**Calculated lattice parameter a and effective hole mass of crystals of space group I-4m2 that contain arsenic**

Listed below are 6 crystals of space group I-4m2 that contain arsenic with their lattice parameter a and effective hole mass. All values were computed with rSCAN using GPAW.

```
crystal,a (Å),hole mass (mₑ)
Al2InSbAs2,4.2242,0.177
AlIn2As3,4.2103,0.122
AlGa2SbAs2,4.1310,0.132
AlGa2As3,4.0207,0.167
AlGa2As2P,3.9697,0.202
AlB2As3,3.5591,0.241
```

Extremes of lattice parameter a: maximum 4.2242 Å (Al2InSbAs2), minimum 3.5591 Å (AlB2As3). Crystals with a larger effective hole mass tend to have a smaller lattice parameter a. A deviation: Al2InSbAs2 has effective hole mass 0.177 mₑ and lattice parameter a 4.2242 Å, while AlGa2SbAs2 has effective hole mass 0.132 mₑ and lattice parameter a 4.1310 Å. Although the effective hole mass of Al2InSbAs2 is larger, its lattice parameter a is larger.